Crystals with the Heusler structure, with calculated Fermi velocity, lattice parameter a and density of states near the Fermi level

The following 6 crystals with the Heusler structure were calculated with PBEsol in SIESTA, and the table reports their Fermi velocity, lattice parameter a and density of states near the Fermi level. The mean atomic mass requires no calculation beyond the chemical formula of each crystal.

```
crystal  mean Fermi velocity (×10⁵ m/s)  a (Å)  DOS within 0.2 eV of the Fermi level (states/eV per atom)  mean atomic mass (u)
ScCdAg2                           5.139   6.64                                                      0.628                    93
LiMg2Ag                          10.551   6.59                                                      0.332                    41
MgCdAg2                          13.951   6.59                                                      0.259                    88
CuRh2Sn                           5.169   6.16                                                      0.392                    97
LiSc2Pt                           2.333   6.52                                                      0.717                    73
TiTaMo2                           5.023   6.34                                                      1.160                   105
```

Of all entries, TiTaMo2 shows the highest density of states near the Fermi level (1.160 states/eV per atom). At the other end stands MgCdAg2, with 0.259 states/eV per atom. There is a general tendency for the Fermi velocity to decrease as the density of states near the Fermi level increases, with some departures from it. A case that does not fit is the comparison of TiTaMo2 (density of states near the Fermi level 1.160 states/eV per atom, Fermi velocity 5.023 ×10⁵ m/s) with LiSc2Pt (density of states near the Fermi level 0.717 states/eV per atom, Fermi velocity 2.333 ×10⁵ m/s), where the higher density of states near the Fermi level is accompanied by a higher Fermi velocity. A mean density of states near the Fermi level of 0.406 states/eV per atom is found for the 3 crystals that contain silver, against 0.756 states/eV per atom for all other entries.